# Crystals of space group R-3 and their calculated density and band gap

Listed in this table are 14 crystals of space group R-3, together with their density and band gap. All values were calculated with PBEsol using VASP.

| crystal | density (g/cm³) | band gap (eV) |
|---|---|---|
| Hf2ZnHgO6 | 9.79 | 1.88 |
| FeCo6 | 9.25 | 0.00 |
| La3Rh2 | 8.19 | 0.00 |
| Sr2TaBiO6 | 7.46 | 2.33 |
| Cd2SiGeO6 | 7.14 | 1.83 |
| Ti3Ni4 | 7.10 | 0.00 |
| Zr7Pb2O16 | 6.83 | 3.33 |
| CrIn6O12 | 6.82 | 0.89 |
| NaMo6Se8 | 6.73 | 0.00 |
| Y3ScO6 | 4.88 | 4.56 |
| Ti3SiO8 | 4.63 | 1.30 |
| Cr3FeS8 | 4.57 | 0.00 |
| MnCoC2O6 | 4.10 | 0.00 |
| Na6InAuS4 | 3.25 | 0.93 |

The density ranges from 3.25 g/cm³ for Na6InAuS4 to 9.79 g/cm³ for Hf2ZnHgO6. The density and the band gap do not appear to be related in any systematic way here. A similar density, 6.83 g/cm³ for Zr7Pb2O16 and 6.82 g/cm³ for CrIn6O12, is accompanied here by a distinct difference in band gap, 3.33 eV as compared with 0.89 eV.